We report the maximum atomic spin moment and change in volume per atom of 15 point defects in crystals that contain copper. All values were computed with PBEsol in VASP.

| crystal | crystal structure | defect | max. spin moment of an atom (μB) | change in volume (%) |
|---|---|---|---|---|
| Al3CoCuIr | P4mm | Ga-doped, cell of 24 atoms | 0.38 | 0.13 |
| VCu3Se4 | P-43m | Zn-doped, cell of 32 atoms | 0.53 | 1.39 |
| NbCu3S4 | P-43m | Pb-doped, cell of 32 atoms | 0.22 | 3.24 |
| Ni2CuO4 | spinel | 12.5% Pd | 0.50 | 2.27 |
| Cs2CuF6 | Fm-3m | 4.17% O | 0.47 | -0.10 |
| AlNi6Cu | P4/mmm | Zn-doped, cell of 32 atoms | 0.42 | 0.41 |
| Co2Cu | P2/m | 25% Pd | 1.67 | 3.22 |
| MgCuSi | P-62m | 16.7% Mn | 2.34 | -3.82 |
| InCuO2 | R-3m | Ni-doped, cell of 28 atoms | 0.92 | 0.02 |
| Cu | hcp | Co-doped, cell of 36 atoms | 1.03 | -0.23 |
| LiAl4Cu3O8 | C2 | Pb-doped, cell of 32 atoms | 0.34 | 4.11 |
| Cu7Ag2Au3 | P-4m2 | 14.3% Mn | 3.88 | 1.83 |
| Co3Ni4Cu | P3m1 | 6.25% Pd | 1.71 | 1.54 |
| CrCuS2 | R3m | Te-doped, cell of 28 atoms | 2.84 | 2.82 |
| AlCuO2 | P6_3/mmc | Mg-doped, −1% biaxial strain in the (0001) plane, cell of 32 atoms | 0.11 | -0.18 |

The maximum atomic spin moment and the change in volume per atom show no clear relation in this table. Among these crystals, the change in volume per atom is largest for Pb-doped LiAl4Cu3O8 (4.11 %). It is smallest for MgCuSi with 16.7% Mn (-3.82 %).